# The minimum optical phonon frequency, maximum zone-centre phonon frequency without LO shift and mean nearest-neighbour distance of crystals of space group P6_3/mmc, as calculated

Below are the minimum optical phonon frequency, maximum zone-centre phonon frequency without LO shift and mean nearest-neighbour distance of 16 crystals of space group P6_3/mmc, all calculated with MACE-MPA-0+D3(BJ) in MACE.

| crystal | min. optical phonon at Γ (cm⁻¹) | max. phonon at Γ, no LO shift (cm⁻¹) | mean nearest-neighbour distance (Å) |
|---|---|---|---|
| GaCuO2 | 48.4 | 685.8 | 1.8969 |
| ScAlO3 | 134.2 | 772.6 | 1.9161 |
| AlInO3 | 92.5 | 745.2 | 1.9425 |
| LuGaO3 | 74.6 | 683.8 | 1.9942 |
| KLiO2 | −29.1 | 797.3 | 2.0415 |
| ScInO3 | 68.1 | 588.2 | 2.0859 |
| GaS | 24.7 | 356.4 | 2.3389 |
| WS2 | 21.9 | 440.4 | 2.4082 |
| Ge | 73.5 | 285.0 | 2.4609 |
| InS | 27.0 | 303.5 | 2.5325 |
| MoSe2 | 22.3 | 336.6 | 2.5337 |
| WSe2 | 22.5 | 298.4 | 2.5398 |
| KLiS2 | 26.8 | 437.2 | 2.5641 |
| InSe | 16.3 | 222.2 | 2.6596 |
| KLiSe2 | −26.6 | 225.8 | 2.7954 |
| Cs3AgO | 23.0 | 289.2 | 3.0379 |

On the whole, the maximum zone-centre phonon frequency without LO shift falls as the mean nearest-neighbour distance rises in this table. KLiS2 doesn't follow this. Its mean nearest-neighbour distance is larger than that of Ge (2.5641 Å against 2.4609 Å), yet its maximum zone-centre phonon frequency without LO shift, 437.2 cm⁻¹, is higher than the 285.0 cm⁻¹ of Ge.

Down the group, the mean nearest-neighbour distance increases step by step: KLiO2 2.0415 Å, KLiS2 2.5641 Å, KLiSe2 2.7954 Å. Of all the crystals here, Cs3AgO has the largest mean nearest-neighbour distance (3.0379 Å) and GaCuO2 the smallest (1.8969 Å). If a phonon frequency in the table is negative, read it as imaginary. That means the structure isn't stable in the form shown.